# Calculated values of minimum direct gaps for crystals that contain selenium

Calculations with PBE0@PBE in GPAW 26.7.0 gave the minimum direct gaps of 9 crystals that contain selenium, which are listed in the table. Structure relaxation had been done earlier with PBE. No calculation was needed for the mean atomic mass, which followed from the formula.

\begin{tabular}{lrrr}
\hline
crystal & structure & minimum direct gap (eV) & mean atomic mass (u) \\
\hline
MgSe & P6\_3mc & 4.13 & 52 \\
Rb2Se & antifluorite & 3.60 & 83 \\
Zn2SeS & Pmc2\_1 & 3.34 & 60 \\
Zn3CdSeS3 & Cm & 3.19 & 60 \\
Zr3HfSe8 & P1 & 2.35 & 90 \\
TaNbSe5 & Pmn2\_1 & 2.22 & 96 \\
ZrHfSe4 & P-4m2 & 1.96 & 98 \\
In2HgSe4 & I-4 & 1.94 & 107 \\
Cd2HgSeS2 & P3m1 & 1.60 & 95 \\
\hline
\end{tabular}

Of all entries, MgSe gave the largest minimum direct gap (4.13 eV) and Cd2HgSeS2 the smallest (1.60 eV). In general, the minimum direct gap was smaller where the mean atomic mass was higher. Against this, ZrHfSe4 had a higher mean atomic mass than Cd2HgSeS2 (98 u and 95 u), while its minimum direct gap was larger (1.96 eV and 1.60 eV).